For 15 crystals that contain gallium I computed the band gaps with GLLB-SC in GPAW 26.7.0. The table gives the results. The crystal structures had been relaxed with PBEsol before these calculations. Unlike the other columns, the mean atomic mass follows directly from the formula.

```
crystal	mean atomic mass (u)	band gap (eV)
GaAl3N4 (I-42m)	25.84	5.5
GaInN2 (R3m)	53.14	0.9
ScGaN2 (Fd-3m)	35.67	3.0
GaAlP2 (Pmn2_1)	39.66	2.5
VGaS4 (Cmcm)	41.48	1.0
ScGaN2 (R-3m)	35.67	3.2
Ga4As3P (Pmm2)	66.83	1.4
Y2Ga3InN6 (P31m)	48.82	2.2
GaSb (zinc blende)	95.74	0.3
GaCuSeS (Cc)	61.08	1.6
AlGa2N3 (Immm)	34.74	2.9
NaGaO2 (Pna2_1)	31.18	6.0
AlGaIn2N4 (I-4)	47.80	2.0
AlGaAu6F12 (R-3m)	75.33	0.8
AlGaIn3P5 (Cm)	59.60	2.2
```

Of all entries, NaGaO2 shows the largest band gap, at 6.0 eV, while the smallest band gap belongs to GaSb, at 0.3 eV. In general, where the mean atomic mass is higher, the band gap tends to be smaller.

Compared with VGaS4, AlGaIn3P5 has a higher mean atomic mass (59.60 u against 41.48 u) and still a band gap that is larger (2.2 eV against 1.0 eV). Ga4As3P and GaInN2 are a further exception: Ga4As3P has the higher mean atomic mass (66.83 u against 53.14 u), yet its band gap is larger than that of GaInN2 (1.4 eV against 0.9 eV).